Results for point defects in crystals that contain nickel: density of states near the Fermi level and outward shift of the neighbours

Below are density of states near the Fermi level and outward shift of the neighbours for 13 point defects in crystals that contain nickel. All numbers come from our own PBE calculations in CP2K.

```
crystal     crystal structure                                                                             defect  DOS within 0.4 eV of the Fermi level (states/eV per atom)  mean outward shift of neighbours (Å)
NiPdGe                 P4/nmm                                                       Ni vacancy, cell of 23 atoms                                                      0.247                                -0.047
NiSi2                fluorite                                                       Si vacancy, cell of 23 atoms                                                      0.296                                 0.045
NiS                 NiAs type                                                       Ni vacancy, cell of 35 atoms                                                      0.755                                -0.043
AlGaNi2               Heusler                                                       Ga vacancy, cell of 31 atoms                                                      0.499                                -0.021
NiSbTe4                  P2/m                                                Sb-on-Ni antisite, cell of 24 atoms                                                      0.565                                 0.360
Ni3Si                  P4/mmm  Ni vacancy (site 2 of 2), +2% biaxial strain in the (001) plane, cell of 31 atoms                                                      0.595                                -0.035
NiPtSi           half-Heusler                                                       Ni vacancy, cell of 23 atoms                                                      0.447                                -0.042
Co2NiSi6                P-3m1                         Si vacancy (next to 3 Co, 1 Ni and 6 Si), cell of 35 atoms                                                      0.310                                -0.009
CoNiSi2As2                R3m                         Si vacancy (next to 6 As, 3 Co and 1 Ni), cell of 23 atoms                                                      0.493                                -0.003
NiAs                NiAs type                                                       As vacancy, cell of 31 atoms                                                      0.635                                 0.140
ZrNi2             cubic Laves                                                Ni-on-Zr antisite, cell of 24 atoms                                                      0.933                                -0.052
Al3Ni                    Cmmm                               Al vacancy (next to 8 Al and 4 Ni), cell of 31 atoms                                                      0.413                                -0.140
CoNiSi4                  Pmmn                                                Co-on-Ni antisite, cell of 24 atoms                                                      0.243                                -0.021
```

The density of states near the Fermi level does not follow the outward shift of the neighbours in any clear way here. For the outward shift of the neighbours, the Sb-on-Ni antisite in NiSbTe4 leads the table with 0.360 Å, and the Al vacancy in Al3Ni comes last with -0.140 Å.